Calculated lattice parameter a and density of crystals with the antifluorite structure

Calculations with PBE in VASP give the lattice parameter a and density of the 6 crystals with the antifluorite structure listed in the table below. One column stands apart: the mean atomic mass is fixed by the formula and is not a result of the calculations.

| crystal | a (Å) | mean atomic mass (u) | density (g/cm³) |
|---|---|---|---|
| Hg2Se | 6.99 | 160.05 | 9.35 |
| In2O | 6.41 | 81.88 | 6.19 |
| Cr2Cd | 6.50 | 72.13 | 5.24 |
| Li2Se | 6.00 | 30.95 | 2.84 |
| Li2S | 5.70 | 15.31 | 1.65 |
| Li2O | 4.61 | 9.96 | 2.01 |

Of all the crystals in the table, Hg2Se has the largest lattice parameter a, 6.99 Å, and Li2O the smallest, 4.61 Å. On the whole, the lattice parameter a is larger where the mean atomic mass is higher. This is a tendency, not a strict law.

One departure from the rule is found in In2O, whose mean atomic mass of 81.88 u is higher than the 72.13 u of Cr2Cd, while its lattice parameter a of 6.41 Å is smaller than the 6.50 Å of Cr2Cd. Among the 3 crystals that contain lithium, the mean lattice parameter a is 5.44 Å. The remaining crystals have a mean of 6.63 Å.